The table below lists maximum atomic spin moment and gap between filled and empty levels for 11 point defects in crystals that contain chlorine, all calculated with mBJ in VASP 6.6.1. Structural relaxation was done separately and earlier, with r2SCAN.

| crystal | crystal structure | defect | max. spin moment of an atom (μB) | gap between filled and empty levels (eV) |
|---|---|---|---|---|
| BaClF | P4/nmm | 25% O | 0.75 | 4.09 |
| KCl | rock salt | Cl vacancy, cell of 31 atoms | 0.00 | 3.92 |
| CsClO3 | P2_1/m | 25% Se | 0.24 | 2.43 |
| Rb2PbCl6 | Fm-3m | H interstitial, cell of 37 atoms | 0.43 | 1.48 |
| Ba2BiSbCl2O4 | Amm2 | Bi-on-Ba antisite (site 2 of 2), cell of 30 atoms | 0.48 | 1.07 |
| Ba2TlPCl2 | P-6m2 | Tl-on-Ba antisite, cell of 24 atoms | 0.10 | 0.76 |
| Hg3S2Cl2 | I2_13 | 25% Se | 0.53 | 0.00 |
| CsCl | rock salt | Cs vacancy, cell of 31 atoms | 0.14 | 0.00 |
| SrClF | P4/nmm | Te-doped, cell of 24 atoms | 0.49 | 0.00 |
| Na3ClO | Pm-3m | Se-doped, cell of 40 atoms | 0.12 | 0.00 |
| YClO | P4/nmm | Ba-doped, cell of 24 atoms | 0.19 | 0.00 |

Knowing the gap between filled and empty levels of a crystal here tells you little about its maximum atomic spin moment.